### Calculated density of states near the Fermi level, Fermi velocity and volume per atom for crystals that contain tantalum

The density of states near the Fermi level, Fermi velocity and volume per atom given here for 15 crystals that contain tantalum are results of revTPSS calculations carried out with VASP. Unlike the other values, the mean atomic mass is obtained from the formula alone.

| crystal | mean atomic mass (u) | DOS within 0.2 eV of the Fermi level (states/eV per atom) | mean Fermi velocity (×10⁵ m/s) | volume per atom (Å³) |
|---|---|---|---|---|
| HfTaC (P3m1) | 123.8 | 0.918 | 3.064 | 14.67 |
| TaNbC (P3m1) | 95.3 | 0.283 | 3.480 | 13.89 |
| TaAl2 (fluorite) | 78.3 | 1.042 | 3.770 | 19.89 |
| TaMoC2 (P-3m1) | 75.2 | 0.556 | 3.952 | 10.99 |
| TaNbC2 (P-3m1) | 74.5 | 0.465 | 4.219 | 11.69 |
| ZrTaSiC (R3m) | 78.1 | 0.596 | 4.349 | 14.82 |
| TaMoN2 (P-6m2) | 76.2 | 0.456 | 4.757 | 10.47 |
| ZrTaSiGe (Pmmm) | 93.2 | 0.501 | 5.937 | 17.02 |
| HfTaC2 (P-3m1) | 95.9 | 0.288 | 6.007 | 12.29 |
| TiTaCN (R3m) | 63.7 | 0.329 | 6.780 | 10.38 |
| ZrTaC2 (R-3m) | 74.0 | 0.284 | 7.255 | 11.90 |
| TaW3 (P2/m) | 183.1 | 0.345 | 7.683 | 16.18 |
| TaNbN2 (P4/mmm) | 75.5 | 0.405 | 8.532 | 10.80 |
| TaNbC2 (P4/mmm) | 74.5 | 0.328 | 8.670 | 11.09 |
| TaB2 (P6/mmm) | 67.5 | 0.333 | 8.771 | 9.06 |

TaAl2 has the largest volume per atom of the table, 19.89 Å³, and TaB2 the smallest, 9.06 Å³. Crystals with a higher mean atomic mass tend to have a larger volume per atom as well. This does not hold for TaMoN2 and ZrTaC2. The mean atomic mass of TaMoN2 is higher, 76.2 u against 74.0 u, while its volume per atom is smaller, 10.47 Å³ against 11.90 Å³. TaAl2 and ZrTaSiC have nearly the same mean atomic mass (78.3 u and 78.1 u), but their volume per atom differs clearly (19.89 Å³ and 14.82 Å³).